# Volume per atom, formation energy and density of crystals that contain vanadium

This page collects 12 crystals that contain vanadium together with their volume per atom, formation energy and density, which we calculated with rSCAN using GPAW. While the other values are calculated, the mean atomic mass is read off from the composition given by the formula.

```
crystal     structure  mean atomic mass (u)  volume per atom (Å³)  formation energy (eV/atom)  density (g/cm³)
TaVGe4         Pmc2_1                  87.1                15.993                     -0.1224             9.04
VWGe4          Pmc2_1                  87.6                15.366                     -0.0272             9.46
VMoGe4         Pmc2_1                  72.9                15.361                     -0.1303             7.88
VGa2           P6_422                  63.5                14.856                     -0.0525             7.09
VRe         CsCl type                 118.6                13.818                     -0.4133            14.25
VNiSi    half-Heusler                  45.9                13.485                     -0.3731             5.65
VSi2           I4/mmm                  35.7                12.670                     -0.3677             4.68
VSi2           P6_422                  35.7                12.592                     -0.4467             4.71
V2GeC        P6_3/mmc                  46.6                11.736                     -0.5663             6.60
Ta2VN3          P-6m2                  75.8                10.085                     -1.2966            12.48
VW2N3           P-6m2                  76.8                 9.658                     -0.6203            13.20
VC          rock salt                  31.5                 8.921                     -0.5694             5.86
```

Looking at the volume per atom, the values span from 8.921 Å³ for VC to 15.993 Å³ for TaVGe4. There is a general tendency for the formation energy to be higher in crystals whose volume per atom is larger, with some exceptions.

One exception to this is VRe, which has a larger volume per atom than VSi2 (I4/mmm) (13.818 Å³ against 12.670 Å³), yet its formation energy of -0.4133 eV/atom is lower than the -0.3677 eV/atom of VSi2 (I4/mmm). Splitting the table helps here: the 4 crystals that contain germanium reach a mean volume per atom of 14.614 Å³, and the remaining ones 12.011 Å³.